# Crystals that contain platinum: calculated density of states near the Fermi level and maximum atomic spin moment

The table below gives the density of states near the Fermi level and maximum atomic spin moment for 9 crystals that contain platinum. All values were obtained from PBE calculations carried out in CP2K. All calculations were performed on structures that had previously been relaxed with PBEsol.

```
crystal    structure  DOS within 0.2 eV of the Fermi level (states/eV per atom)  max. spin moment of an atom (μB)
Ni3Pd2Pt3       P4mm                                                       2.06                              0.00
CoPtMo6         Pm-3                                                       1.32                              0.00
Fe6AuPt       P4/mmm                                                       0.96                              2.71
Mn3Ni2Pt3       P4mm                                                       0.89                              3.64
Fe5CoCuPt     P4/mmm                                                       0.75                              2.75
Fe3Co2Pt      P4/mmm                                                       0.67                              2.84
VPtTe4          P2/m                                                       0.55                              2.06
Fe6CoPt       P4/mmm                                                       0.54                              2.82
MnGaAgPt       F-43m                                                       0.43                              4.07
```

The density of states near the Fermi level and the maximum atomic spin moment are inversely correlated: where the density of states near the Fermi level is higher, the maximum atomic spin moment is usually smaller. For Mn3Ni2Pt3 and VPtTe4 the trend is reversed: Mn3Ni2Pt3 has the higher density of states near the Fermi level of the two (0.89 states/eV per atom against 0.55 states/eV per atom), while its maximum atomic spin moment is larger (3.64 μB against 2.06 μB).